For 12 crystals that contain bismuth, the band gap, mean nearest-neighbour distance and density were calculated with HSE06. The program used was the unnamed code. The table below shows the results. The mean atomic mass in the table is not a result of the calculations. It follows directly from the chemical formula.

```
crystal           structure  mean atomic mass (u)  band gap (eV)  mean nearest-neighbour distance (Å)  density (g/cm³)
Cd2BiSbO6                R3                    65          2.870                               2.0815              7.9
GdBi2ClO4            P4/mmm                    84          2.361                               2.3931              8.2
Na2BiSbO4                C2                    55          2.209                               2.0957              5.8
CdBiO3                   R3                    74          1.901                               2.1605              8.5
Bi2SeO2              I4/mmm                   106          1.131                               2.5027              9.6
Li9BiSb2               Immm                    43          1.044                               2.8268              4.0
Sr2MgCd3Bi2Sb2           Cm                   120          0.583                               3.0133              6.3
In6Bi2Sb3P               Cm                   125          0.000                               2.7574              6.0
Ga4Bi3Sb              P-43m                   128          0.000                               2.7079              6.8
Ga2BiSb               P-4m2                   118          0.000                               2.6916              6.4
GaBi            zinc blende                   139          0.000                               2.7513              7.2
GaBi              rock salt                   139          0.000                               2.9630              8.9
```

In general, the band gap is smaller where the mean nearest-neighbour distance is larger, although there are exceptions. Compare Li9BiSb2 and Ga2BiSb. Li9BiSb2 has the larger mean nearest-neighbour distance, 2.8268 Å against 2.6916 Å. Its band gap, however, is larger: 1.044 eV against 0.000 eV.